**Crystals of two elements compared by minimum direct gap and effective hole mass**

Computed with LDA (VASP 6.6.1): minimum direct gap and effective hole mass for 8 crystals of two elements. Geometries come from an earlier relaxation with PBEsol. Mean atomic mass comes straight from the formula, not from the calculations.

```
crystal          minimum direct gap (eV)  hole mass (mₑ)  mean atomic mass (u)
Si3Ge (Pmm2)                        0.51            0.18                  39.2
BaCl2 (P-62m)                       4.25            1.07                  69.4
SiGe2 (P3m1)                        0.41            0.08                  57.8
Si3N4 (P31c)                        4.59            1.37                  20.0
SiO2 (P4_32_12)                     5.31            1.92                  20.0
Si9Ge (Cm)                          0.82            0.21                  32.5
TiO2 (rutile)                       1.79            3.00                  26.6
ZrO2 (Pca2_1)                       3.92            1.89                  41.1
```

TiO2 has the largest effective hole mass (3.00 mₑ), SiGe2 the smallest (0.08 mₑ). A larger effective hole mass usually goes with a larger minimum direct gap. TiO2 breaks the pattern relative to Si3N4, with a larger effective hole mass (3.00 mₑ vs 1.37 mₑ) but a smaller minimum direct gap (1.79 eV vs 4.59 eV). The 3 crystals that contain germanium have a mean effective hole mass of 0.16 mₑ, the others 1.85 mₑ.